For 9 films that contain silicon, the table lists electron affinity, ionisation energy and band gap. These are calculated values, obtained with MS2 in GPAW. Bear in mind that the structures were relaxed with a different method, PBEsol, before these runs.

| crystal | crystal structure | film | electron affinity (eV) | ionisation energy (eV) | band gap (eV) |
|---|---|---|---|---|---|
| Cs2SiF6(110) | Fm-3m | 9.4 Å | 1.04 | 8.1 | 7.015 |
| SiC(11-20) | wurtzite | 9.2 Å, H-capped | 2.15 | 5.3 | 3.194 |
| SiGe3(11-20) | P3m1 | 5.9 Å, H-capped | 2.92 | 5.3 | 2.361 |
| Si3Ge(11-20) | R3m | 5.8 Å, H-capped | 3.18 | 5.1 | 1.948 |
| SiGe(11-20) | R-3m | 7.9 Å, H-capped | 3.31 | 4.9 | 1.578 |
| SiO2(100) | rutile | 10.5 Å | 3.59 | 8.8 | 5.262 |
| CsRbSiI5Br(010) | Imm2 | 4.0 Å | 4.22 | 5.7 | 1.490 |
| Si2GeC(11-20) | P3m1 | 6.8 Å | 4.31 | 4.6 | 0.276 |
| Si4GeC(11-20) | P3m1 | 3.6 Å | 4.39 | 5.1 | 0.720 |

Of all the crystals here, Si4GeC(11-20) has the largest electron affinity (4.39 eV) and Cs2SiF6(110) the smallest (1.04 eV). On the whole, crystals with a larger band gap have a smaller electron affinity, though not without exceptions. SiO2(100) has a larger band gap than SiGe3(11-20) (5.262 eV against 2.361 eV), but its electron affinity, 3.59 eV, is larger than that of SiGe3(11-20), 2.92 eV.